**Crystals of space group R3m that contain phosphorus: mean nearest-neighbour distance and density**

We use MACE to calculate, with MACE-MPA-0, the mean nearest-neighbour distance and density of 17 crystals of space group R3m that contain phosphorus. The table collects the results. Unlike the other columns, the mean atomic mass is not a calculated result but follows from the formula.

```json
[
  {"crystal": "V2MnCoP2", "mean atomic mass (u)": 46, "mean nearest-neighbour distance (Å)": 2.319, "density (g/cm³)": 5.8},
  {"crystal": "AlInBiP", "mean atomic mass (u)": 95, "mean nearest-neighbour distance (Å)": 2.530, "density (g/cm³)": 5.4},
  {"crystal": "In4SbP2N", "mean atomic mass (u)": 82, "mean nearest-neighbour distance (Å)": 2.457, "density (g/cm³)": 5.3},
  {"crystal": "Ga6InSb5P2", "mean atomic mass (u)": 86, "mean nearest-neighbour distance (Å)": 2.575, "density (g/cm³)": 5.1},
  {"crystal": "Ga4As3P", "mean atomic mass (u)": 67, "mean nearest-neighbour distance (Å)": 2.444, "density (g/cm³)": 4.8},
  {"crystal": "Ga5SbAs2P2", "mean atomic mass (u)": 68, "mean nearest-neighbour distance (Å)": 2.441, "density (g/cm³)": 4.8},
  {"crystal": "InBAsP", "mean atomic mass (u)": 58, "mean nearest-neighbour distance (Å)": 2.168, "density (g/cm³)": 4.8},
  {"crystal": "Ga7Sb3P4", "mean atomic mass (u)": 70, "mean nearest-neighbour distance (Å)": 2.452, "density (g/cm³)": 4.7},
  {"crystal": "AlGaIn2As3P", "mean atomic mass (u)": 73, "mean nearest-neighbour distance (Å)": 2.515, "density (g/cm³)": 4.7},
  {"crystal": "AlGa6As3P4", "mean atomic mass (u)": 57, "mean nearest-neighbour distance (Å)": 2.406, "density (g/cm³)": 4.3},
  {"crystal": "AlGaSbP", "mean atomic mass (u)": 62, "mean nearest-neighbour distance (Å)": 2.459, "density (g/cm³)": 4.1},
  {"crystal": "Li2ZnCdP2", "mean atomic mass (u)": 42, "mean nearest-neighbour distance (Å)": 2.519, "density (g/cm³)": 4.0},
  {"crystal": "Fe3PO7", "mean atomic mass (u)": 28, "mean nearest-neighbour distance (Å)": 1.767, "density (g/cm³)": 3.8},
  {"crystal": "AlGaPN", "mean atomic mass (u)": 35, "mean nearest-neighbour distance (Å)": 2.051, "density (g/cm³)": 3.7},
  {"crystal": "AlGa4P5", "mean atomic mass (u)": 46, "mean nearest-neighbour distance (Å)": 2.381, "density (g/cm³)": 3.7},
  {"crystal": "CuPS2", "mean atomic mass (u)": 40, "mean nearest-neighbour distance (Å)": 2.169, "density (g/cm³)": 3.4},
  {"crystal": "Al5Sb2P3", "mean atomic mass (u)": 47, "mean nearest-neighbour distance (Å)": 2.455, "density (g/cm³)": 3.3}
]
```

Of all entries, Ga6InSb5P2 shows the largest mean nearest-neighbour distance (2.575 Å), while Fe3PO7 shows the smallest mean nearest-neighbour distance (1.767 Å). Where the mean nearest-neighbour distance is larger, the mean atomic mass tends to be higher too. Li2ZnCdP2 and Ga5SbAs2P2 break the tendency. The mean nearest-neighbour distance is larger for Li2ZnCdP2 (2.519 Å, against 2.441 Å), while the mean atomic mass is lower for Li2ZnCdP2 (42 u, against 68 u). In4SbP2N and Al5Sb2P3 have nearly the same mean nearest-neighbour distance, 2.457 Å and 2.455 Å, yet their mean atomic mass differs clearly: 82 u against 47 u.

Calculations of this kind do not tell us whether all of these crystals can be made. Some of them exist only on paper.